### Table of maximum atomic spin moment, distance to the site's neighbours and change in volume per atom for point defects in crystals that contain germanium

Below, 10 point defects in crystals that contain germanium are listed together with their maximum atomic spin moment, distance to the site's neighbours and change in volume per atom. All values were obtained from calculations with PBE in the unnamed plane-wave code.

| crystal | crystal structure | defect | max. spin moment of an atom (μB) | mean distance to neighbours (Å) | change in volume (%) |
|---|---|---|---|---|---|
| FeNi4Ir2Ge | Pmmm | 6.25% Cu, −0.5% biaxial strain in the (100) plane | 2.864 | 2.61 | 0.2 |
| CoNiGe2 | Pmc2_1 | 25% Fe, +2% biaxial strain in the (100) plane | 1.024 | 2.58 | -0.2 |
| Co3RuSi3Ge | R3 | Fe-doped, cell of 32 atoms | 0.683 | 2.58 | -1.2 |
| Mn3Fe3Ge2 | Amm2 | 16.7% Co | 2.027 | 2.56 | -0.2 |
| Sc2ZnGeO6 | R3 | 4.17% F | 0.135 | 2.32 | 0.6 |
| LaYGeO5 | Pc | F-doped, cell of 32 atoms | 0.145 | 2.23 | 2.2 |
| Zn2GeSnO6 | R3 | N-doped, cell of 40 atoms | 0.554 | 2.12 | 0.4 |
| Si2GeO6 | C2 | In-doped, cell of 36 atoms | 0.149 | 2.03 | 4.0 |
| GeSnO4 | Cmmm | V-doped, cell of 24 atoms | 0.771 | 1.96 | 0.4 |
| HfGeO4 | I4_1/a | Al-doped, cell of 24 atoms | 0.104 | 1.81 | -0.2 |

A general tendency is observed for the distance to the site's neighbours and the maximum atomic spin moment to rise together. The tendency is not followed by Sc2ZnGeO6 with 4.17% F and V-doped GeSnO4. Although the distance to the site's neighbours of Sc2ZnGeO6 with 4.17% F is larger (2.32 Å against 1.96 Å), its maximum atomic spin moment is smaller than that of V-doped GeSnO4 (0.135 μB against 0.771 μB). FeNi4Ir2Ge with 6.25% Cu and Fe-doped Co3RuSi3Ge have nearly the same distance to the site's neighbours (2.61 Å and 2.58 Å), but clearly different values of maximum atomic spin moment (2.864 μB and 0.683 μB).